Listed below are the lattice parameter a, formation energy and isotopically pure lattice thermal conductivity at 300 K of 10 crystals of space group P-3m1. All values were calculated at the PBEsol level, with GPAW used throughout.

| crystal | a (Å) | formation energy (eV/atom) | lattice thermal conductivity at 300 K, single isotopes (W/(m K)) |
|---|---|---|---|
| SiGe3 | 3.967 | 0.019 | 39.38 |
| BaCd2P2 | 4.370 | -0.612 | 5.35 |
| CaBe2As2 | 3.857 | -0.633 | 29.19 |
| NaIrS2 | 3.630 | -0.756 | 15.99 |
| CaBe2P2 | 3.722 | -0.765 | 25.07 |
| KIrS2 | 3.671 | -0.771 | 19.09 |
| BaMg2P2 | 4.348 | -0.951 | 6.02 |
| CaMg2P2 | 4.216 | -0.977 | 7.73 |
| Ca2MgTe3 | 4.356 | -1.359 | 4.01 |
| Ca2MgS3 | 3.883 | -1.955 | 11.11 |

Where the isotopically pure lattice thermal conductivity at 300 K is higher, the lattice parameter a is mostly smaller. SiGe3 goes against this: its isotopically pure lattice thermal conductivity at 300 K is higher than that of NaIrS2 (39.38 W/(m K) against 15.99 W/(m K)), yet its lattice parameter a is larger (3.967 Å against 3.630 Å).

A further exception is observed for CaBe2As2 and KIrS2: the isotopically pure lattice thermal conductivity at 300 K of CaBe2As2 is higher (29.19 W/(m K) against 19.09 W/(m K)), but its lattice parameter a is larger than that of KIrS2 (3.857 Å against 3.671 Å). The isotopically pure lattice thermal conductivity at 300 K ranges from 4.01 W/(m K) for Ca2MgTe3 to 39.38 W/(m K) for SiGe3. When the crystals are divided according to whether they contain magnesium, mean isotopically pure lattice thermal conductivities at 300 K of 7.22 W/(m K) (for the 4 that do) and 22.34 W/(m K) (for the others) are found.